## Computed band gap and formation energy of selected crystals that contain oxygen

For 12 crystals that contain oxygen, the band gap and formation energy were calculated with PBEsol using ABINIT. The results are given in the table.

\begin{tabular}{lrr}
\hline
crystal & band gap (eV) & formation energy (eV/atom) \\
\hline
Cu2GeO3 (Imm2) & 0.000 & -0.863 \\
ZnGeO3 (R3c) & 1.721 & -1.588 \\
VPO5 (C2/m) & 1.763 & -2.306 \\
ZnCdGe2O6 (R3) & 1.982 & -1.572 \\
NaYO2 (P6\_3/mmc) & 1.985 & -2.663 \\
HfSnO4 (P2\_1/c) & 2.538 & -2.609 \\
K2BaGeO4 (I-4) & 2.832 & -1.992 \\
KNaGa2O4 (P-1) & 2.999 & -1.802 \\
BaZr2PbO6 (Amm2) & 3.425 & -2.942 \\
TiSiO4 (P321) & 3.643 & -2.929 \\
Li8ZrO6 (R-3) & 4.960 & -2.255 \\
SiO2 (P3\_121) & 5.785 & -2.863 \\
\hline
\end{tabular}

For most pairs of crystals in the table, the one with the higher formation energy has the smaller band gap. Although the formation energy of KNaGa2O4 (−1.802 eV/atom) is higher than that of VPO5 (−2.306 eV/atom), the band gap of KNaGa2O4 (2.999 eV) is larger than that of VPO5 (1.763 eV). Likewise, the formation energy of Li8ZrO6 (−2.255 eV/atom) is higher than that of NaYO2 (−2.663 eV/atom), while the band gap of Li8ZrO6 (4.960 eV) is larger than that of NaYO2 (1.985 eV).